This table holds the formation energy and lattice parameter a of 7 crystals of space group Pm-3m that contain oxygen, calculated with r2SCAN+rVV10 in VASP. I did not calculate the mean atomic mass. It is fixed by the formula of each crystal.

```
crystal  mean atomic mass (u)  formation energy (eV/atom)  a (Å)
ZrHf3O8                    63                       −3.89   5.04
Hf3NbO8                    63                       −3.59   5.01
Hf3SnO8                    65                       −3.35   5.04
Hf3GeO8                    61                       −3.17   4.97
Ca3SnO                     51                       −1.84   4.81
Ca3PbO                     69                       −1.77   4.84
Ca3GeO                     42                       −1.77   4.70
```

Sorting by formation energy roughly reverses the order by lattice parameter a, since higher formation energies tend to come with smaller lattice parameters a. Hf3SnO8 and Hf3NbO8 go against this. Hf3SnO8 has the higher formation energy of the two, −3.35 eV/atom compared with −3.59 eV/atom, but its lattice parameter a, 5.04 Å, is larger than the 5.01 Å of Hf3NbO8. Down one group, with everything else fixed, the lattice parameter a goes up step by step: Ca3GeO 4.70 Å, Ca3SnO 4.81 Å, Ca3PbO 4.84 Å.